The table lists 9 crystals of space group P1. For each, it gives the lattice parameter b, density and volume per atom. All values were calculated with CHGNet 0.3.0 in the chgnet package.

```
crystal,b (Å),density (g/cm³),volume per atom (Å³)
Zr2HfTiO8,5.15,6.325,11.745
Hf3WO8,5.14,9.877,11.870
Ta3VO10,5.54,7.400,12.081
Zr2N2O,5.56,5.698,13.200
Sc2AlIn3N6,6.05,5.153,14.645
NbVZnCdO7,5.46,4.404,14.862
Pt8SeS7,6.57,10.780,17.946
Al5GaSb2As4,7.21,4.068,25.440
ZnCu2SnTe3S,6.08,5.561,27.101
```

The top value of the lattice parameter b belongs to Al5GaSb2As4: 7.21 Å. The bottom value belongs to Hf3WO8: 5.14 Å. The lattice parameter b and the volume per atom tend to rise together. A larger lattice parameter b usually comes with a larger volume per atom. Some crystals may not follow. An exception is Zr2N2O compared with NbVZnCdO7. Its lattice parameter b is larger: 5.56 Å versus 5.46 Å. Its volume per atom is smaller: 13.200 Å³ versus 14.862 Å³. Not all of these crystals may be possible to make. Calculations of this kind cannot tell. Some are known only on paper.